Computed mean nearest-neighbour distance and formation energy for crystals that contain boron

We calculated the mean nearest-neighbour distance and formation energy of 12 crystals that contain boron with SevenNet-0 as implemented in SevenNet 0.13.0, and the table that follows reports the values obtained. The column giving the mean atomic mass is determined by the formula of each crystal rather than by the calculations.

```
crystal	structure	mean atomic mass (u)	mean nearest-neighbour distance (Å)	formation energy (eV/atom)
RbZn2BBr2O3	R32	48.32	1.98	-1.817
Al4InBN6	P3m1	26.47	1.84	-0.909
Nb5B6	Cmmm	48.13	2.11	-0.800
AlB4P4N	R3m	20.81	1.86	-0.537
LaCeB4C4	P4/m	37.03	1.79	-0.507
MoB2	P6/mmm	39.19	1.98	-0.368
Al3Ga2BAs6	P31m	56.73	2.32	-0.298
GaBP2	P-4m2	35.62	2.10	-0.256
Mg3B5C	Amm2	15.44	1.96	-0.156
MgZnB4C4	P2/m	18.10	1.73	-0.080
AlB2	P6/mmm	16.20	1.95	-0.072
OsRe2B2	P4/mbm	116.85	2.15	-0.046
```

A general tendency emerges from the data, in that a higher mean atomic mass is usually found in crystals with a larger mean nearest-neighbour distance. An exception to the trend appears when Mg3B5C is compared with LaCeB4C4. The mean nearest-neighbour distance of Mg3B5C, 1.96 Å, is larger than that of LaCeB4C4, 1.79 Å, and still its mean atomic mass is lower, 15.44 u against 37.03 u. It should be kept in mind that such calculations cannot tell whether each of these crystals can be made, and several are known only on paper.